### Table of ionisation energy, electron affinity and band gap for films that contain tantalum

For 11 films that contain tantalum, the ionisation energy, electron affinity and band gap were calculated with r2SCAN, using VASP, and are given in the following table. The crystal structures had previously been relaxed with PBEsol.

| crystal | crystal structure | film | ionisation energy (eV) | electron affinity (eV) | band gap (eV) |
|---|---|---|---|---|---|
| TaSiC2(11-20) | R3m | 6.4 Å | 4.36 | 4.05 | 0.3 |
| TaGe2Sb(11-20) | R3m | 3.7 Å | 4.98 | 4.39 | 0.6 |
| TaSi3C4(11-20) | P3m1 | 6.3 Å | 4.70 | 4.08 | 0.6 |
| Ta2O5(010) | – | 13 Å, O at the surface | 5.86 | 4.53 | 1.3 |
| TaVO5(010) | P2_1/m | 9.3 Å | 6.64 | 5.21 | 1.4 |
| TaNO(001) | C2/m | 12.8 Å | 6.26 | 4.29 | 2.0 |
| TaAgO3(11-20) | R-3c | 10.9 Å | 5.75 | 3.52 | 2.2 |
| TaNbO5(010) | P2_1/m | 9.6 Å | 6.45 | 3.99 | 2.5 |
| NaTaO3(001) | Pnma | 10.9 Å | 6.63 | 3.21 | 3.4 |
| TaInO4(010) | P2/c | 17.4 Å | 7.31 | 3.54 | 3.8 |
| LuTaO4(010) | P2/c | 5.4 Å | 8.09 | 2.91 | 5.2 |

A larger band gap goes, as a rule, with a higher ionisation energy. Of TaAgO3(11-20) and TaVO5(010), it is TaAgO3(11-20) that has the larger band gap (2.2 eV, against 1.4 eV for TaVO5(010)). Its ionisation energy, however, is lower: 5.75 eV against 6.64 eV.

The ionisation energy ranges from 4.36 eV for TaSiC2(11-20) to 8.09 eV for LuTaO4(010). The 8 crystals that contain oxygen have a mean ionisation energy of 6.62 eV. For the remaining crystals the mean is 4.68 eV.